### A comparison of mean nearest-neighbour distance and surface energy across films that contain rhenium

This table collects calculated mean nearest-neighbour distance and surface energy for 7 films that contain rhenium. The calculations were carried out in SevenNet 0.13.0 with SevenNet-l3i5.

```
crystal,crystal structure,film,mean nearest-neighbour distance (Å),surface energy (J/m²)
ReW2(001),Fmmm,13.3 Å,2.66,3.23
Ta2RuRe(110),Heusler,4.5 Å,2.55,1.98
HfReTe2S2(110),Imm2,5.3 Å,2.51,0.35
Fe3Re(0001),P6_3/mmc,10.0 Å,2.49,2.54
Co2ReWP2(100),Pmn2_1,7.6 Å,2.28,1.85
CoReP(010),Pnma,5.6 Å,2.27,1.75
CoReB(100),Pnma,5.6 Å,2.13,3.25
```

- The surface energy is highest for CoReB(100), at 3.25 J/m², and lowest for HfReTe2S2(110), at 0.35 J/m².
- In this table there is no clear relationship between the mean nearest-neighbour distance and the surface energy.
- Although the mean nearest-neighbour distance of HfReTe2S2(110) (2.51 Å) is very close to that of Fe3Re(0001) (2.49 Å), the surface energy is quite different: 0.35 J/m² against 2.54 J/m².